The numbers below are calculated, not measured. They give effective electron mass, formation energy and minimum direct gap for 13 crystals that contain yttrium, from r2SCAN runs in VASP.

\begin{tabular}{lrrrr}
\hline
crystal & structure & electron mass (mₑ) & formation energy (eV/atom) & minimum direct gap (eV) \\
\hline
YSc2InN4 & Pmm2 & 0.31 & -1.552 & 1.2 \\
YGa2BN4 & P3m1 & 0.24 & -0.583 & 2.1 \\
YSc2Ga3N6 & Cm & 0.48 & -1.070 & 1.6 \\
YGaIn4N6 & Cm & 0.13 & -0.466 & 1.0 \\
YGaO3 & P6\_3/mmc & 0.37 & -3.023 & 3.5 \\
Y3In2N5 & Immm & 0.18 & -1.178 & 1.3 \\
Y2AlIn3N6 & Amm2 & 0.15 & -0.764 & 1.2 \\
Na3YZnSe4 & P-43m & 0.71 & -1.175 & 2.3 \\
Y3AlO6 & R3 & 0.62 & -3.678 & 5.3 \\
Y2Ge2O7 & Fd-3m & 0.34 & -2.912 & 4.2 \\
YAlN2 & P4/mmm & 0.13 & -1.244 & 1.0 \\
YScIn2N4 & P4mm & 0.34 & -1.003 & 1.1 \\
Y2CuAgO4 & P-6m2 & 0.84 & -2.589 & 2.7 \\
\hline
\end{tabular}

There is a rough trend. A larger minimum direct gap mostly comes with a larger effective electron mass. Y3In2N5 and YScIn2N4 go against this. Y3In2N5 has the larger minimum direct gap of the two (1.3 eV against 1.1 eV), but its effective electron mass is smaller: 0.18 mₑ against 0.34 mₑ.